**A table of work function and density of states near the Fermi level for films with (110) faces**

Here we look at 6 films with (110) faces. For each one, the table gives the work function and density of states near the Fermi level as calculated with r2SCAN+SOC using VASP. For the geometry, the structures were taken as relaxed earlier with PBEsol.

```
crystal      crystal structure                    film  work function (eV)  DOS within 0.2 eV of the Fermi level (states/eV per atom)
LiBi(110)               P4/mmm                   7.1 Å               4.059                                                      0.482
LaPtGe(110)             I4_1md                   6.0 Å               3.540                                                      0.627
RhPb(110)            CsCl type                   9.4 Å               4.227                                                      0.760
WMo2(110)                    –  9 Å, Mo at the surface               4.752                                                      0.780
ReWMo(110)                   –  9 Å, Re at the surface               4.955                                                      0.836
CoNi(110)               P4/mmm                   6.9 Å               4.647                                                      0.925
```

One trend stands out: when the density of states near the Fermi level is higher, the work function is in most cases larger too. Exceptions do occur, such as LaPtGe(110) compared with LiBi(110). With 0.627 states/eV per atom against 0.482 states/eV per atom, LaPtGe(110) has the higher density of states near the Fermi level, but its work function (3.540 eV) is smaller than that of LiBi(110) (4.059 eV). Among these crystals, CoNi(110) has the highest density of states near the Fermi level (0.925 states/eV per atom). The lowest value, 0.482 states/eV per atom, is found for LiBi(110).